## The Poisson's ratio, mean nearest-neighbour distance and bulk modulus of elemental crystals

This table covers 9 elemental crystals. Its columns show the Poisson's ratio, mean nearest-neighbour distance and bulk modulus. Each value is the result of a calculation with RPBE, done in GPAW 26.7.0.

| crystal | structure | Poisson's ratio | mean nearest-neighbour distance (Å) | bulk modulus (GPa) |
|---|---|---|---|---|
| Ru | fcc | 0.2398 | 2.70 | 289 |
| Ag | fcc | 0.3575 | 2.97 | 74 |
| W | bcc | 0.2876 | 2.77 | 295 |
| Ir | fcc | 0.2350 | 2.74 | 334 |
| V | bcc | 0.3938 | 2.62 | 171 |
| Ti | fcc | 0.3397 | 2.93 | 104 |
| Ni | fcc | 0.2881 | 2.51 | 183 |
| Cu | fcc | 0.3343 | 2.61 | 121 |
| Al | fcc | 0.3200 | 2.88 | 76 |

V has the highest Poisson's ratio in the table, at 0.3938. Ir has the lowest, at 0.2350. In most cases, the crystal with the higher Poisson's ratio has the lower bulk modulus. Not every crystal fits. V has a higher Poisson's ratio than Al, 0.3938 against 0.3200. Yet its bulk modulus is higher, 171 GPa against 76 GPa. Similar Poisson's ratio does not mean similar bulk modulus. W and Ni show this, with a Poisson's ratio of 0.2876 and 0.2881 but a bulk modulus of 295 GPa and 183 GPa.